# Crystals that contain oxygen compared by elastic constant C11 and elastic constant C13

This table covers 8 crystals that contain oxygen and gives elastic constant C11 and elastic constant C13 for each. The values come from MACE-MPA-0 calculations run in MACE.

<table>
<tr><th>crystal</th><th>structure</th><th>C11 (GPa)</th><th>C13 (GPa)</th></tr>
<tr><td>Na4PtO4</td><td>I4/m</td><td>49.17</td><td>35.5</td></tr>
<tr><td>Li6BrClO2</td><td>P4/mmm</td><td>99.30</td><td>36.2</td></tr>
<tr><td>In2Cd3O6</td><td>R3m</td><td>150.37</td><td>80.7</td></tr>
<tr><td>RbYHf2O6</td><td>P4/mmm</td><td>296.20</td><td>94.5</td></tr>
<tr><td>Mg3CdSiSnO8</td><td>R3m</td><td>238.81</td><td>101.0</td></tr>
<tr><td>ScIn3O6</td><td>R3</td><td>265.66</td><td>103.5</td></tr>
<tr><td>MgRuO3</td><td>R3c</td><td>275.11</td><td>133.6</td></tr>
<tr><td>HfRu2PbO6</td><td>P4/mmm</td><td>292.47</td><td>158.2</td></tr>
</table>

The elastic constant C11 of RbYHf2O6 is the highest here, at 296.20 GPa. That of Na4PtO4 is the lowest, at 49.17 GPa. Elastic constant C13 and elastic constant C11 go together, as a rule. A higher elastic constant C13 mostly comes with a higher elastic constant C11. Compare ScIn3O6 with RbYHf2O6. The elastic constant C13 is 103.5 GPa for ScIn3O6 and 94.5 GPa for RbYHf2O6. The elastic constant C11 is 265.66 GPa and 296.20 GPa. So ScIn3O6 has the higher elastic constant C13 and yet the lower elastic constant C11.